## Table of volume per atom, minimum direct gap and density, crystals of three elements

For 10 crystals of three elements, the volume per atom, minimum direct gap and density were calculated with HISS using the unnamed plane-wave code. The results are collected in the following table.

| crystal | structure | volume per atom (Å³) | minimum direct gap (eV) | density (g/cm³) |
|---|---|---|---|---|
| MgHg4Te5 | I-4m2 | 34.38 | 0.78 | 7.07 |
| MgGeAs2 | I-42d | 24.34 | 2.00 | 4.21 |
| Ru2SiGe | P2_1 | 13.24 | 1.03 | 9.49 |
| ScCuTe2 | I-42d | 30.78 | 2.32 | 4.91 |
| Al3InP4 | Pmm2 | 21.41 | 2.49 | 3.10 |
| Al3InSb4 | Pmm2 | 30.24 | 1.91 | 4.69 |
| LaAgO2 | R-3m | 19.35 | 4.70 | 5.98 |
| CaCuAs | P6_3/mmc | 20.04 | 1.60 | 4.93 |
| LiLaO2 | P6_3/mmc | 17.68 | 5.43 | 4.18 |
| B2AsN | P-4m2 | 9.30 | 1.22 | 4.94 |

The largest minimum direct gap in the table belongs to LiLaO2, at 5.43 eV. The smallest belongs to MgHg4Te5, at 0.78 eV. A higher density generally goes together with a smaller minimum direct gap in this table. LaAgO2 and Al3InSb4 run against this tendency. LaAgO2 has the higher density of the two (5.98 g/cm³ against 4.69 g/cm³), yet its minimum direct gap is larger (4.70 eV against 1.91 eV). Although the density is almost identical for MgGeAs2 and LiLaO2, at 4.21 g/cm³ and 4.18 g/cm³, their minimum direct gap differs markedly: 2.00 eV against 5.43 eV.